What follows are calculated lattice parameter a and phonon-limited resistivity at 300 K for 6 crystals with the bcc structure. I did the calculations in the unnamed plane-wave code at the r2SCAN level.

```
crystal   a (Å)  resistivity from phonons at 300 K (μΩ cm)
Mo       3.1514                                        5.4
Nb       3.3020                                       19.4
Ta       3.3045                                       14.4
Li       3.4785                                        9.9
W        3.1687                                        5.1
Na       4.2229                                        3.0
```

Phonon-limited resistivity at 300 K and lattice parameter a don't seem to be connected here in any obvious way. I get the highest phonon-limited resistivity at 300 K for Nb (19.4 μΩ cm) and the lowest phonon-limited resistivity at 300 K for Na (3.0 μΩ cm).